## Worked example: the volume per atom, formation energy and density of crystals that contain fluorine

In this example we consider 11 crystals that contain fluorine. For each of them the volume per atom, formation energy and density were calculated at the SevenNet-0 level using SevenNet 0.13.0, and the results are collected in the following table.

<table>
<tr><th>crystal</th><th>structure</th><th>volume per atom (Å³)</th><th>formation energy (eV/atom)</th><th>density (g/cm³)</th></tr>
<tr><td>ThRb2F6</td><td>P-62m</td><td>18.1</td><td>−3.575</td><td>5.27</td></tr>
<tr><td>MgF2</td><td>rutile</td><td>11.3</td><td>−3.506</td><td>3.06</td></tr>
<tr><td>CaHf2ZnO4F4</td><td>Cm</td><td>12.2</td><td>−3.201</td><td>6.86</td></tr>
<tr><td>TaO2F</td><td>P4/mmm</td><td>15.5</td><td>−2.917</td><td>6.20</td></tr>
<tr><td>Nb3O7F</td><td>Cmmm</td><td>12.7</td><td>−2.618</td><td>4.89</td></tr>
<tr><td>RbNa3F4</td><td>Pm-3m</td><td>16.4</td><td>−2.557</td><td>2.91</td></tr>
<tr><td>KSbF6</td><td>P4_2/mcm</td><td>17.6</td><td>−2.551</td><td>3.23</td></tr>
<tr><td>Ca2SbF</td><td>P4/mmm</td><td>25.5</td><td>−2.051</td><td>3.60</td></tr>
<tr><td>BaCuOF</td><td>P4/nmm</td><td>16.3</td><td>−2.008</td><td>6.01</td></tr>
<tr><td>InCuF4</td><td>R-3m</td><td>12.8</td><td>−1.874</td><td>5.51</td></tr>
<tr><td>PdF4</td><td>I4_1md</td><td>13.3</td><td>−1.110</td><td>4.56</td></tr>
</table>

- Among these crystals, the volume per atom is largest for Ca2SbF and smallest for MgF2, with values of 25.5 Å³ and 11.3 Å³ respectively.
- We find no clear connection between volume per atom and density among these crystals.
- In units of g/cm³, the density is 1.6605 times the mean atomic mass in u divided by the volume per atom in Å³. In words, it is simply mass per atom over volume per atom.
- Compare RbNa3F4 with BaCuOF. With a volume per atom of 16.4 Å³ and 16.3 Å³ respectively, they are very close in this respect, whereas the density is 2.91 g/cm³ for RbNa3F4 and 6.01 g/cm³ for BaCuOF.